Values of outward shift of the neighbours, defect formation energy and maximum shift of a host atom for point defects in crystals that contain antimony

Here 10 point defects in crystals that contain antimony are listed with outward shift of the neighbours, defect formation energy and maximum shift of a host atom. These values were calculated in UPET with PET-MAD-S 1.6+D3(BJ).

| crystal | crystal structure | defect | mean outward shift of neighbours (Å) | defect formation energy (eV) | max. shift of a host atom (Å) |
|---|---|---|---|---|---|
| BiSbTe3 | R3m | Te vacancy (next to 3 Sb), cell of 34 atoms | 0.1 | 1.627 | 0.15 |
| Ga7Sb4As3 | Cm | As-on-Ga antisite (site 1 of 7), cell of 28 atoms | 0.1 | 1.768 | 0.10 |
| Na3SbSe4 | I-43m | Na vacancy, cell of 31 atoms | 0.1 | 2.725 | 0.40 |
| BiSb3Te3Se3 | Pm | Se-on-Te antisite (next to 2 Bi and 1 Sb), cell of 40 atoms | 0.0 | -0.216 | 0.05 |
| Sb4Te3Se3 | P-1 | Sb vacancy (next to 2 Se and 4 Te), cell of 29 atoms | 0.0 | 1.260 | 0.26 |
| Bi2Sb2Te3Se3 | – | Se vacancy (site 2 of 3), sheet, cell of 19 atoms | -0.1 | 1.610 | 0.20 |
| BiSb3Te5Se | R3m | Se-on-Te antisite (site 4 of 5), cell of 30 atoms | -0.1 | -0.082 | 0.06 |
| BiSb | R3m | Bi vacancy, cell of 31 atoms | -0.1 | 1.927 | 0.37 |
| GaAlSb2 | Pm | Ga vacancy (site 1 of 3), cell of 23 atoms | -0.2 | 2.585 | 0.29 |
| GaSb | zinc blende | Sb vacancy, cell of 31 atoms | -0.4 | 3.184 | 0.43 |

At 3.184 eV, the Sb vacancy in GaSb has the highest defect formation energy in the table. At the other end stands the Se-on-Te antisite in BiSb3Te3Se3, with -0.216 eV. Crystals with a higher defect formation energy mostly have a larger maximum shift of a host atom as well. The rule has exceptions. One exception is the As-on-Ga antisite in Ga7Sb4As3. Its defect formation energy of 1.768 eV exceeds the 1.260 eV of the Sb vacancy in Sb4Te3Se3. Its maximum shift of a host atom, 0.10 Å, is nevertheless smaller than the 0.26 Å of the Sb vacancy in Sb4Te3Se3. In the table, 5 crystals contain tellurium. Their mean defect formation energy is 0.840 eV, against 2.438 eV for the rest. No charged defects are considered. The energies assume atoms are exchanged with the pure elements.